## Hydrogen vacancies compared by maximum shift of a host atom and density of states near the Fermi level

Below are 8 hydrogen vacancies. For each, maximum shift of a host atom and density of states near the Fermi level were computed with r2SCAN in VASP 6.6.1.

| crystal | crystal structure | defect | max. shift of a host atom (Å) | DOS within 0.4 eV of the Fermi level (states/eV per atom) |
|---|---|---|---|---|
| LuH2 | fluorite | H vacancy, cell of 23 atoms | 0.023 | 0.2 |
| HfH2 | I4/mmm | H vacancy, cell of 23 atoms | 0.040 | 0.2 |
| Na2H | CdI2 type | H vacancy, cell of 26 atoms | 0.060 | 0.2 |
| V2H | I4_1/amd | H vacancy, cell of 23 atoms | 0.092 | 0.7 |
| TiH | rock salt | H vacancy, cell of 53 atoms | 0.027 | 0.8 |
| NbH2 | fluorite | H vacancy, cell of 47 atoms | 0.033 | 0.3 |
| LaH2 | fluorite | H vacancy, cell of 47 atoms | 0.058 | 0.3 |
| TiH2 | fluorite | H vacancy, cell of 47 atoms | 0.034 | 0.5 |

No crystal in the table exceeds the H vacancy in V2H in maximum shift of a host atom, at 0.092 Å. None falls below the H vacancy in LuH2, at 0.023 Å. In this table the maximum shift of a host atom neither rises nor falls with the density of states near the Fermi level in any clear way.